Tabulated density of states near the Fermi level, elastic constant C12 and volume per atom of crystals that contain gold

Listed below are 13 crystals that contain gold together with their density of states near the Fermi level, elastic constant C12 and volume per atom, as calculated with r2SCAN using VASP.

```
crystal	structure	DOS within 0.2 eV of the Fermi level (states/eV per atom)	C12 (GPa)	volume per atom (Å³)
Co3Au	Cu3Au type	0.7	146.5	12.672
SrAuO2	P4/mmm	0.1	137.4	15.170
NiAu2Sn	P4/mmm	0.6	130.4	16.783
Au4W	I4/m	0.9	174.3	17.040
VAu3	Cu3Au type	0.8	128.2	17.137
MgAu	CsCl type	0.3	83.5	17.430
AuSi	NiAs type	0.4	108.5	17.915
CdAg2Au	Heusler	0.3	110.3	18.054
InAu2	I4/mmm	0.3	80.3	19.405
AuSn	P4/mmm	0.4	81.6	21.834
Ca6AuSiN2	Fm-3m	0.6	34.3	22.230
AuPb	NiAs type	0.3	62.3	25.550
AuBi2	fluorite	0.3	60.6	28.906
```

- Among these crystals, Au4W has the highest elastic constant C12, at 174.3 GPa, and Ca6AuSiN2 the lowest, at 34.3 GPa.
- The table shows a tendency for the elastic constant C12 to be lower in crystals whose volume per atom is larger.
- One counterexample is Au4W, whose volume per atom of 17.040 Å³ is larger than that of SrAuO2 (15.170 Å³). Its elastic constant C12 of 174.3 GPa is nevertheless higher than the 137.4 GPa found for SrAuO2.
- Likewise, CdAg2Au has a larger volume per atom than MgAu (18.054 Å³ versus 17.430 Å³), while its elastic constant C12 is higher, at 110.3 GPa against 83.5 GPa.